# A table of mean nearest-neighbour distance and formation energy for crystals that contain gallium

The table gives calculated mean nearest-neighbour distance and formation energy for 11 crystals that contain gallium. The calculations were done in CP2K 2026.2 at the LDA level.

\begin{tabular}{lrr}
\hline
crystal & mean nearest-neighbour distance (Å) & formation energy (eV/atom) \\
\hline
Y6GaPbC2 (P4/mmm) & 2.5808 & -0.618 \\
Sc3GaN4 (P-43m) & 2.0175 & -1.638 \\
Ga4Te3S (Cm) & 2.4753 & -0.406 \\
Al3Ga2As2P3 (Cm) & 2.3649 & -0.502 \\
YGa6 (Pm-3m) & 2.5389 & 0.501 \\
Ga3AlN4 (Pmm2) & 1.8240 & -0.623 \\
AlGa4Sb5 (R3m) & 2.6242 & -0.155 \\
Ga3BiAsP (Imm2) & 2.4576 & -0.176 \\
GaAlP2 (Pmn2\_1) & 2.3427 & -0.531 \\
Y2AlGa3In2N8 (Pm) & 1.9911 & -0.912 \\
Al2GaN3 (I-4m2) & 1.8868 & -1.444 \\
\hline
\end{tabular}

Of all the crystals in the table, AlGa4Sb5 has the largest mean nearest-neighbour distance (2.6242 Å) and Ga3AlN4 the smallest (1.8240 Å). In general, the mean nearest-neighbour distance and the formation energy go up together, although not in every case. One case that goes against this is Y6GaPbC2 compared with Ga3BiAsP. With a mean nearest-neighbour distance of 2.5808 Å against 2.4576 Å, Y6GaPbC2 has the larger mean nearest-neighbour distance, but its formation energy of -0.618 eV/atom is lower than the -0.176 eV/atom of Ga3BiAsP. Sc3GaN4 and Ga3AlN4 also break the pattern: Sc3GaN4 has the larger mean nearest-neighbour distance (2.0175 Å against 1.8240 Å), yet its formation energy of -1.638 eV/atom is lower than the -0.623 eV/atom of Ga3AlN4.

Keep in mind that these calculations cannot show whether every one of these crystals can be made. Some are only known on paper.